Crystals that contain hafnium and their calculated band gap and effective electron mass

The following values are calculated, not measured: band gap and effective electron mass for 6 crystals that contain hafnium, obtained with LDA in GPAW 26.7.0. Before these calculations, the structures were relaxed with a different method, rev-vdW-DF2. For clarity, the mean atomic mass is derived from the formula and is not a calculated result.

\begin{tabular}{lrrrr}
\hline
crystal & structure & band gap (eV) & electron mass (mₑ) & mean atomic mass (u) \\
\hline
HfWO5 & Pmc2\_1 & 0.93 & 2.3 & 63.19 \\
HfCl4 & P2/c & 3.68 & 2.5 & 64.06 \\
HfSnS4 & P-3m1 & 0.79 & 0.4 & 70.91 \\
HfSn2SeS5 & P3m1 & 0.51 & 0.5 & 72.80 \\
ZrHfSn2Se4S4 & P3m1 & 0.41 & 0.5 & 79.27 \\
HfPbO3 & P4mm & 2.18 & 0.3 & 86.74 \\
\hline
\end{tabular}

Crystals with a higher mean atomic mass tend to have a smaller effective electron mass, although the trend is not strict. One departure from the trend: ZrHfSn2Se4S4 has a higher mean atomic mass than HfSnS4 (79.27 u versus 70.91 u), while its effective electron mass is larger (0.5 mₑ versus 0.4 mₑ).

It is usual for LDA to give band gaps below the measured ones.